### Calculated band gap, effective hole mass and density of crystals of three elements

Using CP2K 2026.2, LDA calculations were carried out for 9 crystals of three elements. The table holds their calculated band gap, effective hole mass and density.

| crystal | band gap (eV) | hole mass (mₑ) | density (g/cm³) |
|---|---|---|---|
| HgPbS2 (P3m1) | 0.56 | 0.6 | 6.88 |
| LaSF (P4/nmm) | 1.15 | 0.6 | 5.79 |
| AlGa2Sb3 (P3m1) | 0.36 | 0.1 | 5.26 |
| Ga8Se7S (P3m1) | 0.74 | 0.2 | 5.09 |
| ZrNCl (R-3m) | 1.69 | 0.8 | 4.75 |
| Al3GaSb4 (P-43m) | 0.47 | 0.1 | 4.69 |
| Na4PbO3 (Cc) | 2.09 | 3.7 | 4.46 |
| AlGa2P3 (Imm2) | 1.47 | 0.2 | 3.62 |
| Al4As3P (Cc) | 1.43 | 0.3 | 3.48 |

Crystals with a larger band gap mostly had a larger effective hole mass as well. AlGa2P3 and HgPbS2 went against this tendency. AlGa2P3 had the larger band gap (1.47 eV against 0.56 eV), yet its effective hole mass (0.2 mₑ) was smaller than that of HgPbS2 (0.6 mₑ). For the 4 entries that contain gallium, the mean band gap came to 0.76 eV. For the others it came to 1.38 eV.